# Calculated density of states near the Fermi level and defect formation energy for point defects in crystals that contain selenium

For 8 point defects in crystals that contain selenium the table gives density of states near the Fermi level and defect formation energy. The numbers were calculated with PBE, run in CP2K 2026.2.

```
crystal     crystal structure                                             defect  DOS within 0.4 eV of the Fermi level (states/eV per atom)  defect formation energy (eV)
TaSn2Se3S3                  –  Se vacancy (site 1 of 3), sheet, cell of 26 atoms                                                        0.2                          1.11
Pt3Te5Se                   R3         Te vacancy (site 2 of 3), cell of 35 atoms                                                        0.4                          1.57
CdPd5Se                P4/mmm        Pd vacancy (12-fold site), cell of 27 atoms                                                        0.4                          1.26
Nb2Se3                 P2_1/m                  Se interstitial, cell of 31 atoms                                                        0.4                          3.34
TaMoSe4                     –                Mo vacancy, sheet, cell of 35 atoms                                                        0.5                          4.24
PdSe2                    Pa-3                Se-on-Pd antisite, cell of 24 atoms                                                        0.6                          2.35
LaSe                rock salt                       Se vacancy, cell of 31 atoms                                                        0.6                          4.28
TiSe                     Pnma                       Ti vacancy, cell of 31 atoms                                                        0.7                          1.07
```

The highest defect formation energy belongs to the Se vacancy in LaSe, at 4.28 eV, and the lowest defect formation energy to the Ti vacancy in TiSe, at 1.07 eV. In this table, density of states near the Fermi level and defect formation energy show no clear relation.

All defects here are neutral. Their energies are for atoms exchanged with the pure elements.